For 15 crystals of space group Fm-3m we calculated the mean nearest-neighbour distance, density and formation energy with PET-OMat-S, using UPET, and collected the results in the table below. The mean atomic mass in the table is not a result of the calculations. It follows directly from the formula.

| crystal | mean nearest-neighbour distance (Å) | density (g/cm³) | mean atomic mass (u) | formation energy (eV/atom) |
|---|---|---|---|---|
| Au7Pd | 2.918 | 17.5 | 186 | −0.05 |
| Hg6Mo | 3.052 | 13.4 | 186 | 0.26 |
| TiTa3 | 2.858 | 13.6 | 148 | 0.05 |
| Cs2ZrI6 | 3.187 | 4.3 | 124 | −1.41 |
| Fe3Sn | 2.602 | 8.8 | 72 | 0.08 |
| Ni3Pd | 2.504 | 9.7 | 71 | 0.11 |
| LaCl3 | 3.086 | 4.5 | 61 | −2.25 |
| Fe3Ge | 2.468 | 8.6 | 60 | −0.10 |
| Cu7Si | 2.558 | 8.3 | 59 | −0.04 |
| MnFeNi6 | 2.508 | 8.6 | 58 | −0.11 |
| Ni3Si | 2.409 | 7.9 | 51 | −0.37 |
| AlNi3 | 2.448 | 7.5 | 51 | −0.38 |
| Fe3Si | 2.416 | 7.5 | 49 | −0.31 |
| LaMgNi2S6 | 2.443 | 4.3 | 47 | −0.56 |
| Cr3Si | 2.483 | 6.5 | 46 | −0.17 |

Hg6Mo has the highest formation energy in the table, at 0.26 eV/atom. The lowest formation energy belongs to LaCl3, at −2.25 eV/atom. Across the table, a higher density tends to go with a higher formation energy. Au7Pd and Fe3Sn go against this tendency. Au7Pd has the higher density of the two (17.5 g/cm³ against 8.8 g/cm³), yet its formation energy (−0.05 eV/atom) is lower than that of Fe3Sn (0.08 eV/atom). Moving one element down a group of the periodic table while keeping the rest fixed gives Fe3Si −0.31 eV/atom, Fe3Ge −0.10 eV/atom, Fe3Sn 0.08 eV/atom. The formation energy grows at every step.